For 16 crystals of space group P2/m, the table gives the volume per atom and density. These are calculated values, obtained with LDA in VASP. The mean atomic mass is not a result of the calculations. It follows directly from the formula of each crystal.

| crystal | mean atomic mass (u) | volume per atom (Å³) | density (g/cm³) |
|---|---|---|---|
| GePb3 | 173.6 | 26.98 | 10.7 |
| Ni2Pt3Ru5 | 120.8 | 13.12 | 15.3 |
| CuSbI4 | 115.5 | 32.50 | 5.9 |
| Fe3Ni2Au3 | 109.5 | 12.95 | 14.0 |
| WMo7 | 106.9 | 15.19 | 11.7 |
| RhRu | 102.0 | 13.16 | 12.9 |
| AgMo3 | 98.9 | 15.38 | 10.7 |
| Fe3CoPd8 | 89.8 | 13.26 | 11.2 |
| TaPtS4 | 84.0 | 18.64 | 7.5 |
| HfTaNb2N4 | 75.2 | 10.54 | 11.8 |
| CoPtRu2Si8 | 56.7 | 14.32 | 6.6 |
| NbRuN2 | 55.5 | 9.79 | 9.4 |
| K4IBrCl2 | 54.3 | 31.98 | 2.8 |
| CoPdRu2Si8 | 49.3 | 14.27 | 5.7 |
| AlCdS2Cl | 47.8 | 21.57 | 3.7 |
| SiSeS | 46.4 | 19.17 | 4.0 |

- The volume per atom ranges from 9.79 Å³ for NbRuN2 up to 32.50 Å³ for CuSbI4.
- In most of the table, the volume per atom falls as the density rises, so that a higher density tends to come with a smaller volume per atom.
- GePb3 and CoPdRu2Si8 go against this. Although GePb3 has the higher density of the two (10.7 g/cm³ and 5.7 g/cm³), its volume per atom of 26.98 Å³ is larger than the 14.27 Å³ of CoPdRu2Si8.
- The mean atomic mass explains the result. For GePb3 it is 173.6 u, for CoPdRu2Si8 only 49.3 u, and this difference outweighs the larger volume per atom of GePb3, so GePb3 is denser.
- Compare also WMo7 with NbRuN2: with 11.7 g/cm³ against 9.4 g/cm³, the density of WMo7 is higher, and still the volume per atom of WMo7 is larger, at 15.19 Å³ against 9.79 Å³ for NbRuN2.
- The larger volume per atom of WMo7 would lower its density, yet WMo7 is still denser than NbRuN2. This follows entirely from the heavier atoms of WMo7: 106.9 u on average, against 55.5 u for NbRuN2.
- Of the crystals in the table, 5 contain ruthenium. Their mean volume per atom is 12.93 Å³, while that of the others is 19.83 Å³.